# Width of the top valence band and minimum direct gap of crystals of three elements

We calculated width of the top valence band and minimum direct gap for 7 crystals of three elements with PBEsol, using the unnamed code. The table gives the results. The mean atomic mass column follows directly from each formula and was not calculated.

| crystal | top valence band width (eV) | minimum direct gap (eV) | mean atomic mass (u) |
|---|---|---|---|
| MgAl2O4 (spinel) | 0.33 | 5.22 | 20 |
| Ag3SI (Pm-3m) | 1.74 | 0.88 | 97 |
| RbOH (P2_1/m) | 0.59 | 3.27 | 34 |
| SrHfO3 (cubic perovskite) | 0.83 | 3.90 | 63 |
| SrZrO3 (cubic perovskite) | 0.92 | 3.57 | 45 |
| TiZnO3 (R3c) | 0.59 | 2.92 | 32 |
| TiZnO3 (R-3) | 0.38 | 3.11 | 32 |

In most cases, the width of the top valence band increases as the mean atomic mass does. An exception: the mean atomic mass of SrHfO3 is higher than that of SrZrO3 (63 u against 45 u), whereas its width of the top valence band is smaller (0.83 eV against 0.92 eV).